Runs in the unnamed plane-wave code with HSE06 gave the lattice parameter b and lattice parameter c of the 10 crystals of space group P1 that contain sulfur listed in the table.

```
crystal	b (Å)	c (Å)
GaAg2BSeS3	5.757	6.259
GaAg2BSe3S	5.882	6.440
AlGaCu2SeS3	5.435	6.543
AlInCu2SeS3	5.514	6.713
ScAlCu2SeS3	5.490	6.724
AlTlCu2SeS3	5.550	6.767
Ga2CuAgTe2SeS	6.040	7.083
InCuSeS	6.971	8.069
In4Cu4Te3SeS4	7.169	8.276
Li2SeC2SN2	8.581	8.665
```

Li2SeC2SN2 came out with the largest lattice parameter c (8.665 Å), while GaAg2BSeS3 had the smallest lattice parameter c (6.259 Å). The table showed a tendency for the lattice parameter b to be larger in crystals whose lattice parameter c was larger. ScAlCu2SeS3 and GaAg2BSeS3 were one exception. Although ScAlCu2SeS3 had the larger lattice parameter c (6.724 Å, against 6.259 Å for GaAg2BSeS3), its lattice parameter b of 5.490 Å was smaller than the 5.757 Å of GaAg2BSeS3. The mean lattice parameter c was 6.581 Å among the 4 crystals that contain gallium and 7.536 Å among the rest. The lattice parameter c increased steadily down the group: AlGaCu2SeS3 6.543 Å, AlInCu2SeS3 6.713 Å, AlTlCu2SeS3 6.767 Å.